Calculated distance to the site's neighbours, substitution energy and density of states near the Fermi level are tabulated for 17 bismuth-doped crystals. Calculations were done with PBEsol in VASP.

\begin{tabular}{lrrrrr}
\hline
crystal & crystal structure & defect & mean distance to neighbours (Å) & substitution energy (eV) & DOS within 0.4 eV of the Fermi level (states/eV per atom) \\
\hline
Sc5Pb3 & P6\_3/mcm & Bi-doped, cell of 32 atoms & 3.173 & -0.4 & 0.793 \\
GeSb2Te4 & R-3m & Bi-doped, cell of 28 atoms & 3.137 & 0.0 & 0.425 \\
Au5Sb & R32 & Bi-doped, cell of 24 atoms & 3.011 & 0.1 & 0.287 \\
Hf3Te2Se2S2 & – & Bi-doped, sheet, cell of 27 atoms & 3.000 & 1.7 & 0.234 \\
AuSb2 & Pa-3 & Bi-doped, cell of 24 atoms & 2.876 & 0.1 & 0.407 \\
Hg2TeS & R3m & Bi-doped, cell of 28 atoms & 2.794 & 1.1 & 0.174 \\
HfSnTe2S2 & Imma & Bi-doped, cell of 24 atoms & 2.785 & 0.8 & 0.228 \\
WSiGe & I4mm & Bi-doped, cell of 27 atoms & 2.776 & 3.1 & 0.227 \\
SiGe2Pb & R3m & Bi-doped, cell of 28 atoms & 2.725 & 0.1 & 0.205 \\
NiSi2 & fluorite & Bi-doped, cell of 24 atoms & 2.518 & 2.9 & 0.322 \\
HfTiCN & I-4m2 & Bi-doped, cell of 32 atoms & 2.389 & 7.5 & 0.267 \\
NbSiC2 & R3m & Bi-doped, cell of 28 atoms & 2.357 & 3.2 & 0.385 \\
NbW2CN2 & P-6m2 & Bi-doped, −2.4\% biaxial strain in the (0001) plane, cell of 24 atoms & 2.349 & 7.8 & 0.296 \\
TaNbCN & Amm2 & Bi-doped, cell of 24 atoms & 2.335 & 6.6 & 0.348 \\
NbO & Pm-3m & Bi-doped, cell of 24 atoms & 2.296 & 4.5 & 0.393 \\
ZrWN2 & P-6m2 & Bi-doped, cell of 32 atoms & 2.239 & 7.9 & 0.412 \\
VO2 & P4\_2/mnm & Bi-doped, cell of 24 atoms & 2.229 & 4.7 & 0.443 \\
\hline
\end{tabular}

The highest substitution energy is found for Bi-doped ZrWN2 (7.9 eV), the lowest for Bi-doped Sc5Pb3 (-0.4 eV). Where the distance to the site's neighbours is larger, the substitution energy is usually lower. Against this trend, the substitution energy of Bi-doped Hf3Te2Se2S2 (1.7 eV) is higher than that of Bi-doped SiGe2Pb (0.1 eV), even though the distance to the site's neighbours of Bi-doped Hf3Te2Se2S2 (3.000 Å) is larger than that of Bi-doped SiGe2Pb (2.725 Å).

Defect energies are for neutral defects, with atoms exchanged with the pure elements.